This table brings together 7 boron-doped crystals and their change in volume per atom, distance to the site's neighbours and maximum gap near the Fermi level. The numbers come from PBEsol calculations run in the unnamed plane-wave code.

\begin{tabular}{lrrrrr}
\hline
crystal & crystal structure & defect & change in volume (\%) & mean distance to neighbours (Å) & max. gap near the Fermi level (eV) \\
\hline
Cu2SiS3 & Cc & B-doped, cell of 36 atoms & -2.3 & 1.959 & 1.3 \\
ZnGeN2 & Pna2\_1 & B-doped, cell of 32 atoms & -3.7 & 1.617 & 2.0 \\
InP & zinc blende & B-doped, cell of 32 atoms & -4.6 & 2.052 & 0.6 \\
Y2CN2O2 & P6\_3/mmc & B-doped, cell of 42 atoms & 0.3 & 1.336 & 3.7 \\
ZnSiP2 & I-42d & B-doped, cell of 32 atoms & -2.8 & 2.015 & 1.1 \\
ZnSe & wurtzite & B-doped, cell of 36 atoms & -1.6 & 2.137 & 1.2 \\
GaN & zinc blende & B-doped, cell of 32 atoms & -3.7 & 1.646 & 1.9 \\
\hline
\end{tabular}

On the whole, crystals with a larger maximum gap near the Fermi level have a smaller distance to the site's neighbours, though not every pair follows this. B-doped ZnSe goes against this: its maximum gap near the Fermi level is larger than that of B-doped InP (1.2 eV against 0.6 eV), yet its distance to the site's neighbours is larger (2.137 Å against 2.052 Å). The maximum gap near the Fermi level ranges from 0.6 eV for B-doped InP up to 3.7 eV for B-doped Y2CN2O2. The 3 crystals that contain nitrogen have a mean maximum gap near the Fermi level of 2.5 eV. The others average 1.1 eV.